What follows is a table of 8 films that contain iodine together with their ionisation energy, mean nearest-neighbour distance and band gap, each value calculated with PBEsol in GPAW 26.7.0.

| crystal | crystal structure | film | ionisation energy (eV) | mean nearest-neighbour distance (Å) | band gap (eV) |
|---|---|---|---|---|---|
| BaIF(100) | P4/nmm | 4.6 Å | 6.4 | 2.85 | 4.13 |
| Rb2IBr(110) | P4/mmm | 17.7 Å | 5.7 | 3.48 | 3.99 |
| Sr2ICl3(010) | – | 13 Å, I at the surface | 6.7 | 2.91 | 3.82 |
| LiI(110) | rock salt | 17.0 Å | 5.8 | 2.85 | 3.73 |
| CsI(110) | CsCl type | 15.9 Å | 5.0 | 3.87 | 3.47 |
| RbI(110) | CsCl type | 12.3 Å | 5.0 | 3.73 | 3.20 |
| Tl3IBr2(11-20) | P-6m2 | 4.5 Å | 5.3 | 3.08 | 2.57 |
| CsRbSiI5Br(010) | Imm2 | 15.9 Å | 5.6 | 2.87 | 0.30 |

The two properties tend to move in opposite directions: where the mean nearest-neighbour distance is larger, the ionisation energy is usually lower. The tendency does not hold for Sr2ICl3(010) and LiI(110). Here the crystal with the larger mean nearest-neighbour distance is Sr2ICl3(010) (2.91 Å against 2.85 Å), but the ionisation energy of Sr2ICl3(010) (6.7 eV) is higher than that of LiI(110) (5.8 eV).